Computed values for crystals of space group P-3m1: volume per atom and density

Calculations with MACE-MPA-0+D3(BJ) in MACE give the volume per atom and density of the 16 crystals of space group P-3m1 listed in the table below. One column stands apart: the mean atomic mass is fixed by the formula and is not a result of the calculations.

\begin{tabular}{lrrr}
\hline
crystal & mean atomic mass (u) & volume per atom (Å³) & density (g/cm³) \\
\hline
BiTe & 168.3 & 34.17 & 8.178 \\
ZrSn3Se8 & 89.9 & 25.48 & 5.861 \\
Ga2SeS & 62.6 & 23.53 & 4.419 \\
BeTe & 68.3 & 23.47 & 4.832 \\
Hf2SeS3 & 88.7 & 22.15 & 6.648 \\
La2SO2 & 68.4 & 19.42 & 5.847 \\
BeSe & 44.0 & 18.47 & 3.954 \\
Ba3SrNb2O9 & 55.3 & 15.98 & 5.747 \\
BeS & 20.5 & 15.03 & 2.270 \\
Sr3CaNb2O9 & 42.2 & 14.42 & 4.858 \\
BaSr2Hf3O9 & 66.1 & 14.20 & 7.735 \\
GaInCu2O4 & 47.0 & 12.64 & 6.168 \\
Na3TaSb2O9 & 42.5 & 12.30 & 5.735 \\
LuYAl2O6 & 41.4 & 11.51 & 5.970 \\
CaH2O2 & 14.8 & 10.67 & 2.307 \\
ZnH2O2 & 19.9 & 8.28 & 3.988 \\
\hline
\end{tabular}

Of all the crystals in the table, BiTe has the largest volume per atom, 34.17 Å³, and ZnH2O2 the smallest, 8.28 Å³. The volume per atom tends to follow the mean atomic mass. Crystals whose mean atomic mass is higher mostly show a larger volume per atom, though not in every case. Compare BaSr2Hf3O9 with BeSe. The mean atomic mass is 66.1 u for BaSr2Hf3O9 and 44.0 u for BeSe, so that of BaSr2Hf3O9 is higher. Even so, the volume per atom of BaSr2Hf3O9, 14.20 Å³, is smaller than that of BeSe, 18.47 Å³.